Table of maximum zone-centre phonon frequency without LO shift, volume per atom, minimum optical phonon frequency and formation energy for crystals that contain calcium

Consider 6 crystals that contain calcium. For each of them, maximum zone-centre phonon frequency without LO shift, volume per atom, minimum optical phonon frequency and formation energy were calculated with PET-OMAD-S, using UPET, and the results are collected in the table.

```
crystal   structure  max. phonon at Γ, no LO shift (cm⁻¹)  volume per atom (Å³)  min. optical phonon at Γ (cm⁻¹)  formation energy (eV/atom)
CaSnBN       P4/nmm                                1403.5                17.012                            -99.7                       -0.36
CaMg2AsN     P4/mmm                                 521.0                16.897                            -87.3                       -0.91
Ca6GaAu        C2/m                                 190.5                31.739                            -28.0                       -0.27
CaCl2          Pnnm                                 246.2                27.660                             47.4                       -2.45
CaScGeH       P-6m2                                1107.9                18.738                             94.1                       -0.59
CaSi2     CdI2 type                                 441.2                20.676                            186.5                       -0.41
```

Reading down the column, Ca6GaAu has the largest volume per atom, 31.739 Å³, and CaMg2AsN the smallest, 16.897 Å³. As a rule, though not without exceptions, a higher maximum zone-centre phonon frequency without LO shift goes with a smaller volume per atom in this table. Compare CaSnBN with CaMg2AsN. With 1403.5 cm⁻¹ against 521.0 cm⁻¹, CaSnBN has the higher maximum zone-centre phonon frequency without LO shift, and still its volume per atom is larger: 17.012 Å³ against 16.897 Å³.

Any negative value in this table marks an imaginary phonon frequency. From it we conclude that the structure, as given, is not stable. Whether every one of these crystals can actually be made is not shown by such calculations. Some exist only on paper.